**Crystals that contain aluminium, calculated effective hole mass and mean nearest-neighbour distance**

The effective hole mass and mean nearest-neighbour distance given here for 14 crystals that contain aluminium were calculated, with r2SCAN as the method and the unnamed code as the code.

| crystal | structure | hole mass (mₑ) | mean nearest-neighbour distance (Å) |
|---|---|---|---|
| ScAl2B2N5 | R3m | 0.74 | 1.7161 |
| Al3In2BN6 | P3m1 | 0.67 | 1.8596 |
| Al3InO6 | R3 | 2.13 | 1.8921 |
| YScAl2O6 | P-3m1 | 1.19 | 1.9197 |
| CaAlNO | Pmc2_1 | 1.22 | 1.9393 |
| Y2ScAlO6 | R3 | 1.15 | 2.0213 |
| TaAlPb2O6 | Pmm2 | 0.52 | 2.0526 |
| YAl3In2N6 | P3m1 | 0.68 | 2.1723 |
| Ti2AlNi2P | R3m | 0.82 | 2.3758 |
| AlGa2In3As2P4 | Cm | 0.19 | 2.4513 |
| Al2SbP | P3m1 | 0.28 | 2.4559 |
| AlGa2In2As5 | R3m | 0.09 | 2.4889 |
| Al3Sb2As | Imm2 | 0.23 | 2.5379 |
| AlGaIn2Sb3As | Cm | 0.08 | 2.6076 |

The largest effective hole mass belongs to Al3InO6, at 2.13 mₑ. The smallest belongs to AlGaIn2Sb3As, at 0.08 mₑ. As a rule, the effective hole mass tends to be smaller where the mean nearest-neighbour distance is larger. An example that does not fit is CaAlNO, whose mean nearest-neighbour distance (1.9393 Å) is larger than that of ScAl2B2N5 (1.7161 Å), although its effective hole mass (1.22 mₑ) is larger than that of ScAl2B2N5 (0.74 mₑ). Comparing Y2ScAlO6 with Al3In2BN6 gives another case of this kind. The mean nearest-neighbour distance is larger for Y2ScAlO6, 2.0213 Å against 1.8596 Å for Al3In2BN6, but the effective hole mass of Y2ScAlO6, at 1.15 mₑ, is larger than the 0.67 mₑ found for Al3In2BN6.